# Point defects in crystals that contain oxygen: maximum atomic spin moment and maximum gap near the Fermi level

This table reports calculated maximum atomic spin moment and maximum gap near the Fermi level for 12 point defects in crystals that contain oxygen. The calculations were made with LDA in GPAW. The crystal structures were relaxed beforehand with a different method, PBE.

```
crystal,crystal structure,defect,max. spin moment of an atom (μB),max. gap near the Fermi level (eV)
AlGaIn2O6,P-6m2,"In vacancy, cell of 29 atoms",0.21,1.6
NaLiNb2O6,R3,25% Ti,0.11,2.9
NbVO5,Cc,10% N,0.25,1.1
SiO2,P3_221,11.1% Al,0.11,5.4
LaTaO4,P2_1/c,"Ta vacancy, cell of 23 atoms",0.26,2.5
ZnGa2O4,spinel,12.5% N,0.22,1.6
LuScSi2O7,C2,"F interstitial, cell of 34 atoms",0.08,4.5
Al3GaO6,R3,"Ge-doped, cell of 40 atoms",0.24,3.1
SnO2,Cmmm,"Sn vacancy (site 2 of 2), −2.4% biaxial strain in the (110) plane, cell of 23 atoms",0.40,1.2
ZrHfSi2O8,I-4m2,25% B,0.13,4.0
SrTi2PbO6,Pmm2,8.33% N,0.24,1.3
AlGa2InO6,R3,"Cd-doped, cell of 40 atoms",0.09,1.7
```

Crystals with a larger maximum atomic spin moment mostly have a smaller maximum gap near the Fermi level. The tendency does not hold for Ge-doped Al3GaO6 and Cd-doped AlGa2InO6. The maximum atomic spin moment is 0.24 μB for Ge-doped Al3GaO6 and 0.09 μB for Cd-doped AlGa2InO6, so it is larger for Ge-doped Al3GaO6, whereas the maximum gap near the Fermi level of Ge-doped Al3GaO6 (3.1 eV) is larger than that of Cd-doped AlGa2InO6 (1.7 eV).

The mean maximum atomic spin moment is 0.11 μB for the 3 crystals that contain silicon and 0.22 μB for the others. The maximum atomic spin moment is largest for the Sn vacancy in SnO2 and smallest for the F interstitial in LuScSi2O7, with values of 0.40 μB and 0.08 μB.